Density, minimum optical phonon frequency and lattice thermal conductivity at 300 K of crystals of three elements

The table lists density, minimum optical phonon frequency and lattice thermal conductivity at 300 K for 9 crystals of three elements. We compute every value with PBEsol, running the unnamed code.

```
crystal   structure  density (g/cm³)  min. optical phonon at Γ (cm⁻¹)  lattice thermal conductivity at 300 K (W/(m K))
Ga4SbAs3       Amm2             5.38                               45                                            20.51
Ge3SnO8        Immm             6.35                              123                                            20.34
Zn3CdO4       P-4m2             6.08                               63                                            14.87
Si5Sn2Pb       Cmm2             4.79                               32                                            10.29
Zn3CdTe4       Pmm2             5.79                               38                                             7.52
Sr3SeS2       P-3m1             4.07                               85                                             6.81
ZnCd2Te3       Imm2             5.83                               36                                             5.36
Cd4Te3Se      P-4m2             5.81                               32                                             4.58
Cd2HgTe3       P3m1             6.52                               22                                             2.28
```

Minimum optical phonon frequency and lattice thermal conductivity at 300 K tend to move together here: a higher minimum optical phonon frequency usually comes with a higher lattice thermal conductivity at 300 K. One exception shows up with Sr3SeS2 and Ga4SbAs3: Sr3SeS2 has the higher minimum optical phonon frequency (85 cm⁻¹ against 45 cm⁻¹), and still its lattice thermal conductivity at 300 K is lower, 6.81 W/(m K) against 20.51 W/(m K).